Calculations with PBEsol in the unnamed plane-wave code gave the change in volume per atom, maximum gap near the Fermi level and maximum atomic spin moment of 14 point defects in crystals that contain oxygen shown in the table.

| crystal | crystal structure | defect | change in volume (%) | max. gap near the Fermi level (eV) | max. spin moment of an atom (μB) |
|---|---|---|---|---|---|
| GaInO3 | R3 | 12.5% Zn | -1.4 | 1.68 | 0.1 |
| ZnAl2O4 | spinel | Cu-doped, cell of 56 atoms | 0.0 | 3.09 | 0.6 |
| ScIn2Cu3O6 | C2/m | N-doped, cell of 36 atoms | 0.1 | 1.18 | 0.1 |
| MgZnO2 | P3m1 | 11.1% Mn | 0.5 | 0.57 | 3.8 |
| KNbO3 | Amm2 | N-doped, cell of 40 atoms | 0.5 | 1.27 | 0.5 |
| Na2MoO4 | spinel | Nb-doped, cell of 28 atoms | 1.0 | 4.18 | 0.2 |
| TaNbAl2N4O2 | P1 | C-doped, cell of 30 atoms | 1.1 | 2.14 | 0.3 |
| SrTiO3 | I4/mcm | C-doped, cell of 40 atoms | 1.6 | 0.72 | 1.0 |
| MgGeO3 | R-3 | Na-doped, cell of 40 atoms | 1.6 | 3.80 | 0.1 |
| Ta2O5 | Pmmn | 2.5% As | 1.8 | 0.50 | 0.4 |
| BaAl2O4 | P6_322 | 8.33% Pb | 2.4 | 2.39 | 0.2 |
| Ba3V2O8 | R-3m | Hf-doped, cell of 26 atoms | 2.9 | 3.29 | 0.3 |
| HfTiO4 | P2/c | 25% Bi | 5.8 | 1.29 | 0.1 |
| Y2O3 | P-3m1 | 11.1% As | 16.8 | 2.25 | 0.4 |

No clear dependence of maximum gap near the Fermi level on change in volume per atom is apparent in these data.